The following table reports calculated maximum shift of a host atom, defect formation energy and gap between filled and empty levels for 11 point defects in crystals that contain hafnium, obtained with rev-vdW-DF2 in VASP 6.6.1.

| crystal | crystal structure | defect | max. shift of a host atom (Å) | defect formation energy (eV) | gap between filled and empty levels (eV) |
|---|---|---|---|---|---|
| Hf2Sn2Se5S3 | P3m1 | Hf interstitial, cell of 37 atoms | 0.5 | −2.4 | 0.000 |
| HfPtSe2S2 | Pm | S vacancy (next to 1 Hf and 2 Pt), cell of 23 atoms | 0.1 | 1.8 | 0.000 |
| HfSnSe4 | P-3m1 | Cu interstitial, cell of 25 atoms | 0.2 | 0.3 | 0.000 |
| ZrHf2Se3S3 | P3m1 | Se-on-Hf antisite (next to 3 S and 3 Se), cell of 36 atoms | 0.1 | 5.1 | 0.025 |
| HfSeS | P3m1 | S interstitial, cell of 46 atoms | 1.1 | 1.0 | 0.222 |
| Hf2Se3S | P3m1 | Hf vacancy (next to 3 S and 3 Se), cell of 23 atoms | 1.1 | 6.4 | 0.424 |
| Zr2HfSe3S3 | P3m1 | Zr vacancy (site 1 of 2), cell of 35 atoms | 1.1 | 6.4 | 0.438 |
| ZrHf3Se5S3 | Cm | Hf vacancy (site 2 of 3), cell of 23 atoms | 1.2 | 6.3 | 0.475 |
| HfSnS4 | P3m1 | Sn vacancy, cell of 23 atoms | 1.3 | 3.6 | 0.647 |
| ZrHfS4 | P-3m1 | O interstitial, cell of 25 atoms | 0.9 | −1.4 | 0.824 |
| Zr2HfS6 | P-3m1 | Zr vacancy, cell of 35 atoms | 1.2 | 7.2 | 0.956 |

The maximum shift of a host atom and the gap between filled and empty levels are positively correlated: where the maximum shift of a host atom is larger, the gap between filled and empty levels is usually larger too. This trend is not without exceptions. The Hf interstitial in Hf2Sn2Se5S3 has a larger maximum shift of a host atom than the Se-on-Hf antisite in ZrHf2Se3S3 (0.5 Å against 0.1 Å), yet its gap between filled and empty levels is smaller (0.000 eV against 0.025 eV). The 8 crystals that contain selenium have a mean gap between filled and empty levels of 0.198 eV, compared with 0.809 eV for the remaining crystals. Each defect is neutral, and its energy is stated for atoms exchanged with the pure elements.